### Band gaps of crystals that contain caesium

Calculations with G0W0@PBE in VASP 6.6.1 were performed for 12 crystals that contain caesium, and the resulting band gaps are collected in the table below. The crystal structures had been relaxed with PBE before these calculations. The mean atomic mass is determined by the formula alone and does not come from the calculations.

```
crystal           structure  mean atomic mass (u)  band gap (eV)
CsSbF6                  R-3                  46.1          9.292
Cs2NaInF6             Fm-3m                  51.8          8.742
CsLiWO4               F-43m                  55.4          6.418
CsNaCl2                R-3m                  56.7          7.171
Cs2PdCl6              Fm-3m                  65.0          3.899
CsCdCl3    cubic perovskite                  70.3          3.362
Cs6IBrO2             P4/mmm                 103.6          1.095
Cs2Se              P6_3/mmc                 114.9          3.191
Cs2Se                P2_1/c                 114.9          3.026
CsAu3O2               P-3m1                 126.0          3.364
CsI               CsCl type                 129.9          5.709
Cs2SnPbI6              P4/m                 135.3          1.603
```

Crystals with a larger band gap mostly have a lower mean atomic mass. An exception is found in CsI and Cs6IBrO2: CsI has the larger band gap of the two (5.709 eV against 1.095 eV), yet its mean atomic mass is higher than that of Cs6IBrO2 (129.9 u against 103.6 u). A similar band gap does not imply a similar mean atomic mass: CsCdCl3 and CsAu3O2, at 3.362 eV and 3.364 eV, have a mean atomic mass of 70.3 u and 126.0 u respectively.